Using LDA in SIESTA, we obtained the density and band gap of 9 crystals that contain magnesium. The table shows them.

\begin{tabular}{lrrr}
\hline
crystal & structure & density (g/cm³) & band gap (eV) \\
\hline
MgPb3S4 & R-3m & 6.9 & 0.22 \\
MgZrN2 & R-3m & 5.3 & 0.98 \\
MgSnPbBr6 & P312 & 5.1 & 1.67 \\
MgSnO2 & I4mm & 4.3 & 1.75 \\
MgSnTeSe & P-6m2 & 4.2 & 0.00 \\
MgGeAs2 & I-42d & 4.2 & 0.60 \\
Cs2MgAsI & Ima2 & 4.1 & 1.00 \\
Mg2C3 & C2/m & 2.6 & 1.57 \\
CaMg14Zr & P-6m2 & 2.2 & 0.00 \\
\hline
\end{tabular}

No clear trend connects the density with the band gap in this set.